Here we have 7 crystals of space group Pm that contain carbon. Their volume per atom and lattice parameter b were computed with GFN1-xTB, using tblite 0.8.0.

| crystal | volume per atom (Å³) | b (Å) |
|---|---|---|
| SiC | 11.67 | 3.1133 |
| Si3Ge2PbC2 | 17.87 | 3.6901 |
| Si3Ge2C | 18.54 | 3.7242 |
| Ge12SnC3 | 20.10 | 3.9056 |
| Si4Ge3C | 19.78 | 3.7881 |
| Si6GeC5 | 13.20 | 3.3044 |
| Si4SnC3 | 13.65 | 2.8101 |

Of all entries, Ge12SnC3 has the largest lattice parameter b, at 3.9056 Å, and Si4SnC3 the smallest, at 2.8101 Å. The lattice parameter b and the volume per atom tend to go up together: where the lattice parameter b is larger, the volume per atom is mostly larger as well. The tendency does not hold for SiC and Si4SnC3. The lattice parameter b is 3.1133 Å for SiC and 2.8101 Å for Si4SnC3, while the volume per atom is 11.67 Å³ and 13.65 Å³ respectively, so the volume per atom of SiC is smaller.